Band gap, formation energy and density of crystals of space group P1

The table lists the band gap, formation energy and density of 12 crystals of space group P1. All values were calculated with r2SCAN in GPAW.

| crystal | band gap (eV) | formation energy (eV/atom) | density (g/cm³) |
|---|---|---|---|
| Ge2SnS4O2 | 1.9 | -0.753 | 3.582 |
| SiGe3N4O2 | 3.9 | -0.914 | 4.160 |
| Al2Cu2TeSeS2 | 1.7 | -0.755 | 4.397 |
| Si3GeN4O2 | 4.9 | -1.478 | 3.284 |
| Na6B2Se5S | 2.5 | -0.994 | 3.022 |
| In2CdTe4 | 0.9 | -0.497 | 5.620 |
| Al2CuAgTe4 | 0.4 | -0.381 | 5.240 |
| Cd2GeSnAsP3 | 0.7 | -0.174 | 4.931 |
| TaNbMo2As8 | 0.0 | -0.412 | 8.378 |
| Be2SiGeAs2P2 | 0.9 | -0.334 | 3.759 |
| Si5C7 | 1.1 | 0.764 | 3.340 |
| Si3Ge2Sn3 | 0.0 | 0.284 | 5.123 |

There is a trend. A higher formation energy tends to go with a smaller band gap. The trend fails for Si5C7 and TaNbMo2As8. Their formation energy values are 0.764 eV/atom and -0.412 eV/atom. Their band gap values are 1.1 eV and 0.0 eV. The band gap of Si5C7 is larger, although its formation energy is higher. 3 crystals in the table contain oxygen. Their mean formation energy is -1.048 eV/atom. The other crystals have a mean formation energy of -0.278 eV/atom. Of all the crystals, Si5C7 has the highest formation energy. It is 0.764 eV/atom. At the other end stands Si3GeN4O2, with -1.478 eV/atom.

These calculations do not show whether all of these crystals can be made. Some exist only on paper.